For 8 films that contain vanadium, we compute the density of states near the Fermi level and maximum atomic spin moment with LDA, using CP2K 2026.2, and collect the results in the table below. The calculations use crystal structures that we relax beforehand with PBEsol.

\begin{tabular}{lrrrr}
\hline
crystal & crystal structure & film & DOS within 0.2 eV of the Fermi level (states/eV per atom) & max. spin moment of an atom (μB) \\
\hline
V2O3(0001) & R-3c & 7.1 Å & 0.9 & 0.000 \\
Zr2Ti3V10C10(11-20) & – & 7 Å, Zr at the surface & 0.8 & 0.000 \\
Ti3V10Mo2C10(11-20) & – & 7 Å, Mo at the surface & 0.8 & 0.271 \\
TiVN2(110) & P4/mmm & 6.2 Å & 0.7 & 0.519 \\
VSi2(0001) & P6\_222 & 6.3 Å & 0.9 & 0.762 \\
VAl3(100) & I4/mmm & 7.5 Å & 0.7 & 1.065 \\
V5Se2O8(100) & – & 11 Å, Se at the surface & 0.5 & 1.421 \\
VO2(100) & rutile & 9.1 Å & 0.4 & 1.472 \\
\hline
\end{tabular}

As a rule, the table shows a lower density of states near the Fermi level for crystals whose maximum atomic spin moment is larger. The trend breaks for VSi2(0001) and Zr2Ti3V10C10(11-20). Although the maximum atomic spin moment of VSi2(0001) is larger (0.762 μB, compared with 0.000 μB for Zr2Ti3V10C10(11-20)), the density of states near the Fermi level of VSi2(0001) is higher (0.9 states/eV per atom, compared with 0.8 states/eV per atom). Taking the 3 crystals that contain titanium as one group, we obtain a mean maximum atomic spin moment of 0.263 μB. The other crystals give 0.944 μB.